# Mean nearest-neighbour distance, maximum atomic spin moment and surface energy for films that contain manganese

Set: 17 films that contain manganese. Quantities: mean nearest-neighbour distance, maximum atomic spin moment and surface energy. Source: PBE calculations in Quantum ESPRESSO.

| crystal | crystal structure | film | mean nearest-neighbour distance (Å) | max. spin moment of an atom (μB) | surface energy (J/m²) |
|---|---|---|---|---|---|
| Na2MnCl4(010) | Pbam | 6.0 Å | 2.56 | 4.339 | 0.217 |
| MnS(001) | rock salt | 10.2 Å | 2.53 | 4.152 | 0.324 |
| MnCdS2(100) | Pmn2_1 | 8.2 Å | 2.40 | 4.069 | 0.370 |
| MnFeTe2(11-20) | P-3m1 | 6.2 Å | 2.61 | 3.709 | 0.623 |
| MnAlAu2(110) | Heusler | 6.8 Å | 2.76 | 4.082 | 0.964 |
| MnCoAs2(100) | Pmn2_1 | 6.9 Å | 2.33 | 3.160 | 1.088 |
| Mn2NiAg(110) | P4/mmm | 4.1 Å | 2.52 | 3.760 | 1.334 |
| NbMnP2(10-10) | P-3m1 | 5.7 Å | 2.39 | 2.920 | 1.384 |
| MnAlCoCu(110) | P4mm | 8.3 Å | 2.47 | 3.520 | 1.595 |
| MnGaNi2(100) | I4/mmm | 3.8 Å | 2.44 | 3.840 | 1.669 |
| MnFeCoPt(110) | P4mm | 8.2 Å | 2.48 | 3.807 | 1.857 |
| MnSi(001) | P2_13 | 6.8 Å | 2.35 | 2.685 | 2.044 |
| MnFeCo2(010) | Immm | 8.1 Å | 2.42 | 3.390 | 2.147 |
| MnIrSi(010) | Pnma | 7.7 Å | 2.44 | 3.586 | 2.152 |
| Mn2RuSi(110) | F-43m | 4.1 Å | 2.49 | 3.803 | 2.265 |
| MnP(100) | Pnma | 5.2 Å | 2.31 | 2.531 | 2.350 |
| MnMo(100) | Cmmm | 6.2 Å | 2.54 | 3.609 | 2.517 |

A larger mean nearest-neighbour distance usually goes with a larger maximum atomic spin moment in this table. Not all pairs follow the trend. MnMo(100) has a larger mean nearest-neighbour distance than MnCdS2(100) (2.54 Å vs. 2.40 Å). Its maximum atomic spin moment is smaller, though: 3.609 μB vs. 4.069 μB. MnCdS2(100) and NbMnP2(10-10) nearly match in mean nearest-neighbour distance (2.40 Å, 2.39 Å). In maximum atomic spin moment they are well apart (4.069 μB, 2.920 μB). Of all entries, MnAlAu2(110) shows the largest mean nearest-neighbour distance, 2.76 Å. At the other end is MnP(100), with 2.31 Å.